We calculated the maximum atomic spin moment and gap between filled and empty levels of 10 point defects in crystals that contain sodium with r2SCAN in VASP 6.6.1, and the table collects the results. Each crystal structure had been relaxed with PBE beforehand.

| crystal | crystal structure | defect | max. spin moment of an atom (μB) | gap between filled and empty levels (eV) |
|---|---|---|---|---|
| Na2ZnSe2 | Ibam | 25% N | 0.57 | 0.8 |
| Na2Te | antifluorite | Na vacancy, cell of 23 atoms | 0.12 | 0.0 |
| Na3LiI4 | P-43m | Cu interstitial, cell of 33 atoms | 0.23 | 0.5 |
| Cs2Na2TeS | P4mm | Sb-doped, cell of 24 atoms | 0.29 | 0.5 |
| NaS | P6_3/mmc | P-doped, cell of 32 atoms | 0.28 | 0.0 |
| NaF | rock salt | Hg-doped, cell of 32 atoms | 0.43 | 0.5 |
| NaLiTa2O4 | P-3m1 | Na-on-Ta antisite, −0.8% biaxial strain in the (0001) plane, cell of 32 atoms | 0.39 | 0.0 |
| NaO | P-62m | Na vacancy (site 2 of 2), cell of 35 atoms | 0.13 | 0.0 |
| K3NaCr2O8 | P-3m1 | Cr vacancy, cell of 27 atoms | 1.42 | 2.1 |
| RbNaHI | P4mm | 25% Te | 0.40 | 0.0 |

Crystals with a larger gap between filled and empty levels mostly have a larger maximum atomic spin moment as well. The Cu interstitial in Na3LiI4 and RbNaHI with 25% Te go against this tendency: the Cu interstitial in Na3LiI4 has the larger gap between filled and empty levels (0.5 eV against 0.0 eV), yet its maximum atomic spin moment, 0.23 μB, is smaller than that of RbNaHI with 25% Te, 0.40 μB. Of all entries, the Cr vacancy in K3NaCr2O8 has the largest maximum atomic spin moment (1.42 μB) and the Na vacancy in Na2Te has the smallest (0.12 μB).